### Density and mean nearest-neighbour distance of crystals that contain selenium

Calculated values of the density and mean nearest-neighbour distance for 17 crystals that contain selenium are summarized below. The calculations used PET-OMAD-S+D3(BJ) as implemented in UPET. The mean atomic mass in the table is not a result of the calculations but follows directly from the formula.

| crystal | density (g/cm³) | mean atomic mass (u) | mean nearest-neighbour distance (Å) |
|---|---|---|---|
| Mg2Al2Se5 (P-3m1) | 4.174 | 55.27 | 2.4405 |
| Mo2Se3S (P-6m2) | 7.071 | 76.81 | 2.4613 |
| Mg2Cd2Te3Se (Cm) | 4.952 | 91.90 | 2.6689 |
| Mg3CdSe4 (Amm2) | 3.880 | 62.65 | 2.5366 |
| ZrSiSe (P4/nmm) | 6.359 | 66.09 | 2.6397 |
| BiSbTe2Se (C2/m) | 7.639 | 132.98 | 2.9606 |
| Mg3TeSe2 (P6_3mc) | 3.625 | 59.74 | 2.5739 |
| Al3Se2S (Cm) | 3.357 | 45.16 | 2.3665 |
| HgSe (wurtzite) | 8.328 | 139.78 | 2.6242 |
| Cd5SeS4 (R3m) | 5.184 | 76.93 | 2.5077 |
| MoSeS (R3m) | 6.626 | 68.99 | 2.4209 |
| BeSe (zinc blende) | 4.469 | 43.99 | 2.1979 |
| ZnAl2Se4 (I-4) | 4.585 | 62.18 | 2.3942 |
| Cd3SeS2 (Imm2) | 5.307 | 80.05 | 2.5148 |
| WMo3Se2S6 (P3m1) | 6.735 | 68.50 | 2.4025 |
| InAs3Se3S3 (R3m) | 5.459 | 67.27 | 2.5777 |
| K2Se (antifluorite) | 2.519 | 52.39 | 3.2282 |

The density ranges from 2.519 g/cm³ for K2Se to 8.328 g/cm³ for HgSe. The density and the mean atomic mass broadly rise together: a higher density usually goes with a higher mean atomic mass. An example that departs from the trend is WMo3Se2S6. Its density of 6.735 g/cm³ lies above the 4.952 g/cm³ of Mg2Cd2Te3Se, yet its mean atomic mass is lower: 68.50 u against 91.90 u. For Mg2Cd2Te3Se the mean atomic mass is higher than for WMo3Se2S6, yet its density is lower. The reason is the volume per atom, which is 30.82 Å³ for Mg2Cd2Te3Se and 16.89 Å³ for WMo3Se2S6. As density is the mean atomic mass divided by this volume, the extra room taken by the atoms of Mg2Cd2Te3Se more than offsets their greater mass. The 3 crystals that contain molybdenum have a mean density of 6.811 g/cm³, the others one of 4.988 g/cm³.